Crystals of space group Immm: volume per atom and formation energy

What follows is a table of 9 crystals of space group Immm together with their volume per atom and formation energy. The values are not measured but calculated, using optB88-vdW as implemented in VASP. Unlike the other columns, the mean atomic mass requires no calculation of this kind, since it is fixed by the formula alone.

```
crystal,volume per atom (Å³),formation energy (eV/atom),mean atomic mass (u)
NiPt2Si6,15.6,-0.285,68.60
NiPd2Si6,15.6,-0.144,48.89
NiRu2Si6,14.5,-0.252,47.70
GeSn3O8,11.8,-1.844,46.40
Ge3SnO8,10.4,-1.826,38.72
NbMoB4,9.1,-0.469,38.68
Co2NiSi6,13.0,-0.359,38.34
V2NiSi6,14.5,-0.131,36.57
SiGe2SnO8,9.9,-2.049,35.00
```

A tendency can be seen between the two properties, in that a larger volume per atom usually comes with a higher formation energy. A departure from this tendency is seen for NiPt2Si6 and V2NiSi6. Of the two, NiPt2Si6 has the larger volume per atom, 15.6 Å³ compared with 14.5 Å³, whereas its formation energy, -0.285 eV/atom, is lower than the -0.131 eV/atom of V2NiSi6. Averaged over the 3 crystals that contain germanium, the formation energy comes to -1.906 eV/atom, compared with -0.273 eV/atom for the remainder. The formation energies range from -2.049 eV/atom for SiGe2SnO8 up to -0.131 eV/atom for V2NiSi6.